## Defect formation energy and density of states near the Fermi level of point defects in crystals that contain titanium: calculated values

Calculations with r2SCAN in GPAW were made for 9 point defects in crystals that contain titanium, and the defect formation energy and density of states near the Fermi level obtained from them are listed below.

\begin{tabular}{lrrrr}
\hline
crystal & crystal structure & defect & defect formation energy (eV) & DOS within 0.4 eV of the Fermi level (states/eV per atom) \\
\hline
Ti3Au & Pm-3n & Ti-on-Au antisite, cell of 32 atoms & 0.8 & 1.167 \\
Ti2NbMoN4 & P-3m1 & Mo vacancy, cell of 31 atoms & 2.5 & 0.607 \\
Ti2SiGe & Pmmm & Si-on-Ge antisite, cell of 32 atoms & -0.1 & 0.571 \\
TiSi & Cmmm & Si-on-Ti antisite, cell of 32 atoms & 2.6 & 0.549 \\
TiSb2 & I4/mcm & Ti interstitial, cell of 25 atoms & 2.9 & 0.525 \\
TiV3Al2C2 & P3m1 & Al-on-Ti antisite, cell of 32 atoms & 1.7 & 0.475 \\
TiNbAlC & P-3m1 & Al vacancy, cell of 31 atoms & 3.3 & 0.424 \\
Ti2NbCN2 & P3m1 & Ti vacancy (next to 6 N), cell of 23 atoms & 3.5 & 0.327 \\
TiVC2 & R-3m & V vacancy, cell of 27 atoms & 6.4 & 0.307 \\
\hline
\end{tabular}

Where the density of states near the Fermi level was higher, the defect formation energy was mostly lower. An exception was found in the Si-on-Ti antisite in TiSi and the Al-on-Ti antisite in TiV3Al2C2. Although the density of states near the Fermi level was higher for the Si-on-Ti antisite in TiSi (0.549 states/eV per atom) than for the Al-on-Ti antisite in TiV3Al2C2 (0.475 states/eV per atom), the defect formation energy of the Si-on-Ti antisite in TiSi was higher: 2.6 eV against 1.7 eV. The highest density of states near the Fermi level in the table was that of the Ti-on-Au antisite in Ti3Au, 1.167 states/eV per atom, and the lowest was that of the V vacancy in TiVC2, 0.307 states/eV per atom.

The defects were neutral, and their energies referred to atoms exchanged with the pure elements.